### Volume per atom, effective hole mass and effective electron mass across crystals that contain magnesium

Using SIESTA with PBEsol+D3, we obtained the volume per atom, effective hole mass and effective electron mass of 19 crystals that contain magnesium, listed in the table below.

```
crystal	volume per atom (Å³)	hole mass (mₑ)	electron mass (mₑ)
Ca2MgZnI2N2 (Cmm2)	23.7	1.86	0.27
SrMgO4 (I422)	11.5	1.38	0.84
MgPb3I8 (P2/m)	38.5	1.04	0.37
MgSn3O4 (Amm2)	16.9	0.87	0.29
MgB2I8 (P-3m1)	37.3	0.85	0.38
MgS (P6_3mc)	22.5	0.76	0.25
Mg5Se2S3 (R3m)	23.9	0.71	0.22
MgZn3O4 (P3m1)	11.7	0.67	0.21
Mg2AlCuSe4 (I-42m)	23.5	0.63	0.15
Mg4SeO3 (Pm-3m)	12.5	0.61	0.25
MgZn2CdO4 (P1)	13.3	0.55	0.18
MgZnCdS3 (P3m1)	21.9	0.48	0.17
Mg3Te2S (I-4m2)	28.8	0.47	0.22
Mg4TeS3 (P3m1)	24.8	0.46	0.24
Mg5Te4Se (I-4)	31.5	0.45	0.17
MgCd2S3 (P3m1)	23.7	0.41	0.17
SrMgSe2 (R-3m)	24.5	0.34	0.17
MgCd3Se2S2 (P3m1)	25.1	0.32	0.12
MgCd2Te3 (P3m1)	33.2	0.23	0.10
```

The effective electron mass spans from 0.10 mₑ for MgCd2Te3 to 0.84 mₑ for SrMgO4. The table shows a tendency for the effective electron mass to rise along with the effective hole mass. An exception appears between Mg2AlCuSe4 (effective hole mass 0.63 mₑ, effective electron mass 0.15 mₑ) and Mg4TeS3 (effective hole mass 0.46 mₑ, effective electron mass 0.24 mₑ). The effective hole mass is larger for Mg2AlCuSe4, but its effective electron mass is smaller. A further exception is Ca2MgZnI2N2: its effective hole mass of 1.86 mₑ is larger than the 0.85 mₑ of MgB2I8, yet its effective electron mass (0.27 mₑ) is smaller than that of MgB2I8 (0.38 mₑ).